Table of Fermi velocity and elastic constant C11 for crystals of three elements

None of the numbers below were measured. The Fermi velocity and elastic constant C11 of these 12 crystals of three elements were calculated with LDA in VASP. The mean atomic mass is not a calculated result. It follows directly from each crystal's formula.

| crystal | mean Fermi velocity (×10⁵ m/s) | mean atomic mass (u) | C11 (GPa) |
|---|---|---|---|
| Li2MgTl (Heusler) | 10.07 | 61 | 45 |
| HfInCu2 (Heusler) | 7.48 | 105 | 196 |
| LiAuSn2 (P-3m1) | 10.06 | 110 | 73 |
| Au2PdPt (P-6m2) | 6.26 | 174 | 346 |
| AlRu2Mo (Heusler) | 2.61 | 81 | 386 |
| LiAlAg2 (Heusler) | 12.33 | 62 | 120 |
| AlCuRh (half-Heusler) | 5.91 | 64 | 174 |
| Mg2CdCu (Heusler) | 12.28 | 56 | 81 |
| TaNbN2 (P-6m2) | 4.74 | 75 | 657 |
| Li2MgPb (Heusler) | 8.67 | 61 | 45 |
| Al2CoCu (P4/mmm) | 4.58 | 44 | 246 |
| AlOs2Mo (Heusler) | 3.64 | 126 | 444 |

- The 4 crystals that contain lithium have a mean elastic constant C11 of 71 GPa, compared with 316 GPa for the rest.
- Here elastic constant C11 and Fermi velocity pull in opposite directions. Where the elastic constant C11 is higher, the Fermi velocity is usually lower.
- The trend does not hold for LiAlAg2 and Li2MgPb. With 120 GPa against 45 GPa, LiAlAg2 is the one whose elastic constant C11 is higher, but its Fermi velocity is higher (12.33 ×10⁵ m/s against 8.67 ×10⁵ m/s).